Below are the volume per atom and formation energy of 14 crystals that contain molybdenum. They come from PBE calculations in Quantum ESPRESSO.

```
crystal             volume per atom (Å³)  formation energy (eV/atom)
MoPC (Pmm2)                       12.565                      0.6016
Zr2Nb2MoC5 (R-3m)                 11.729                     -0.5923
Ti2MoSiC2 (P6_3mc)                11.932                     -0.6927
HfMo2N3 (P6_3/mmc)                10.654                     -0.6916
Ba2ZnMoO6 (Fm-3m)                 13.755                     -2.3318
Li2TiMoO6 (P4/mmm)                11.472                     -2.2372
Ru5Mo (P-3m1)                     14.126                      0.0267
Al5CuWMo (P4/mmm)                 14.769                     -0.2086
CrMo5N6 (P-3m1)                    9.736                     -0.4250
Nb2Co8CuMo (P-4m2)                12.359                     -0.0247
Ti3MoN2 (C222)                    12.561                     -1.0719
Mo8N5 (Cmmm)                      11.622                     -0.2983
Na2TiMoO6 (P4/mmm)                11.742                     -2.2540
Ti3MoN2 (C222_1)                  12.538                     -1.0819
```

The volume per atom is largest for Al5CuWMo, at 14.769 Å³, and smallest for CrMo5N6, at 9.736 Å³. Formation energy and volume per atom vary without a clear pattern across the table. On average, the volume per atom is 11.422 Å³ for the 5 crystals that contain nitrogen. For the rest, it is 12.717 Å³.